Worked example with single layers and their electron affinity and band gap

In this example we computed the electron affinity and band gap of 19 single layers. Every calculation used LDA and was run in SIESTA. We did not relax the structures in this step. They had already been relaxed with rev-vdW-DF2.

| crystal | electron affinity (eV) | band gap (eV) |
|---|---|---|
| BaSnF4 | 1.340 | 4.34 |
| HfSnO3 | 2.141 | 3.41 |
| InB2N3 | 2.290 | 3.36 |
| CaCl2 | 2.639 | 5.58 |
| Ge2SeS | 3.586 | 1.26 |
| GeS | 3.611 | 1.55 |
| GeSe | 3.663 | 1.13 |
| WTeSe | 3.919 | 1.21 |
| MoTe2 | 4.057 | 1.12 |
| MoSe2 | 4.222 | 1.53 |
| MoS2 | 4.359 | 1.75 |
| GeSnSb4Te8 | 4.423 | 0.57 |
| GeSnPI | 4.443 | 1.04 |
| Sb2Se3 | 4.708 | 0.79 |
| CrBr3 | 4.952 | 1.34 |
| CrCl3 | 4.984 | 1.56 |
| Sc2Ge2S5 | 5.127 | 1.02 |
| CrSBr | 5.491 | 0.24 |
| NiPO3 | 6.932 | 0.46 |

Next we compared the band gap with the electron affinity. Crystals with a larger band gap mostly had a smaller electron affinity, though not in every case. Not all crystals followed this. Compared with MoTe2, CrCl3 had a larger band gap, 1.56 eV against 1.12 eV, and still a larger electron affinity, 4.984 eV against 4.057 eV.